**Minimum direct gaps of crystals that contain sulfur**

For 13 crystals that contain sulfur, the minimum direct gaps were calculated with HSE06@PBE in GPAW 26.7.0 and collected in the table below. The crystal structures had been relaxed beforehand with r2SCAN. The mean atomic mass was not a calculated result. It followed directly from the chemical formula.

| crystal | mean atomic mass (u) | minimum direct gap (eV) |
|---|---|---|
| Zn3HgSe2S2 (Pmm2) | 77 | 1.62 |
| ZnCdHgS3 (Cm) | 79 | 1.63 |
| ZnAg2GeS4 (I-42m) | 60 | 1.66 |
| MgCd2HgS4 (Cm) | 72 | 2.03 |
| Lu2CdS4 (spinel) | 84 | 2.17 |
| AgHgSbS3 (Cc) | 88 | 2.32 |
| K2Sb4S7 (C2/c) | 61 | 2.41 |
| AlGaIn2S6 (P1) | 52 | 2.53 |
| AlGaAg2S4 (I-4) | 55 | 2.69 |
| Li2AsPS6 (Cm) | 31 | 2.83 |
| KInP2S7 (C2) | 40 | 3.14 |
| Ba2MgSO6 (Fm-3m) | 43 | 3.32 |
| Na2SrSnS4 (I-42m) | 48 | 3.59 |

The largest minimum direct gap was calculated for Na2SrSnS4, at 3.59 eV, and the smallest minimum direct gap for Zn3HgSe2S2, at 1.62 eV. The table showed a tendency for crystals of larger minimum direct gap to have a lower mean atomic mass.

Not every crystal followed this tendency. AgHgSbS3, with a minimum direct gap of 2.32 eV, had a larger minimum direct gap than Zn3HgSe2S2 (1.62 eV), yet its mean atomic mass of 88 u was higher than the 77 u of Zn3HgSe2S2. Taken separately, the 3 crystals that contain zinc averaged 1.64 eV in minimum direct gap, while the others averaged 2.70 eV.